### A survey of lattice parameter b and lattice parameter c in crystals of space group Pmc2_1 that contain boron

The table below lists the lattice parameter b and lattice parameter c of 11 crystals of space group Pmc2_1 that contain boron, all calculated with PBE+U in VASP 6.6.1.

```
crystal	b (Å)	c (Å)
HoMnBO4	9.800	9.96
ScMnBO4	9.677	9.71
TiMn3B2O8	9.640	9.76
ScCoBO4	9.584	9.49
ScNiBO4	9.562	9.41
VZn3B2O8	9.530	9.41
Mg3MnB2O8	9.459	9.35
Mg3VB2O8	9.447	9.36
HfMn3B2O8	9.437	9.89
MnNi3B2O8	9.432	9.26
CaGdPt2B2	7.271	6.55
```

In this set, no crystal exceeds HoMnBO4 in lattice parameter c (9.96 Å), and none falls below CaGdPt2B2 (6.55 Å). Crystals with a larger lattice parameter b mostly show a larger lattice parameter c too, even if a few do not follow this pattern. The tendency breaks down for ScNiBO4 and HfMn3B2O8: ScNiBO4 has the larger lattice parameter b of the two (9.562 Å against 9.437 Å), yet its lattice parameter c (9.41 Å) is smaller than that of HfMn3B2O8 (9.89 Å). For the 6 crystals that contain manganese, the lattice parameter c averages 9.66 Å. The other crystals in the table average 8.84 Å.